**Computed degree of spin polarisation near the Fermi level, density of states near the Fermi level and net spin moment per atom for a set of crystals that contain gold**

The entries of the following table give the degree of spin polarisation near the Fermi level, density of states near the Fermi level and net spin moment per atom of 8 crystals that contain gold, as computed with LAK in VASP. All structures entering these calculations had previously been relaxed with PBEsol. The mean atomic mass listed in the table is obtained from the formula, not from the calculations.

| crystal | degree of spin polarisation (%) | mean atomic mass (u) | DOS within 0.2 eV of the Fermi level (states/eV per atom) | net moment per atom (μB) |
|---|---|---|---|---|
| TiAu (WC type) | 4 | 122 | 0.51 | 0.5 |
| TiAu (CsCl type) | 12 | 122 | 0.68 | 0.6 |
| Mn3Zn2Au (P-3m1) | 24 | 82 | 0.37 | 2.0 |
| TiAu (Pmma) | 28 | 122 | 0.66 | 0.5 |
| Mn3Zn4Au (Cmmm) | 38 | 78 | 0.53 | 1.3 |
| TiAu2 (I4/mmm) | 44 | 147 | 0.43 | 0.2 |
| Mn2NiAuSb2 (R3m) | 89 | 102 | 0.17 | 1.5 |
| K2MnAuF6 (Fm-3m) | 100 | 44 | 0.14 | 0.4 |

On the whole, the degree of spin polarisation near the Fermi level runs against the density of states near the Fermi level, with crystals of higher density of states near the Fermi level mostly showing a lower degree of spin polarisation near the Fermi level. A counterexample is provided by TiAu (Pmma), whose density of states near the Fermi level of 0.66 states/eV per atom is higher than the 0.51 states/eV per atom of TiAu (WC type), while its degree of spin polarisation near the Fermi level of 28 % is higher than that of TiAu (WC type), which is 4 %. The 4 crystals that contain titanium have a mean degree of spin polarisation near the Fermi level of 22 %, while the mean for the remaining crystals is 63 %. The two ends of the range in degree of spin polarisation near the Fermi level are marked by K2MnAuF6, with 100 %, and by TiAu (WC type), with 4 %.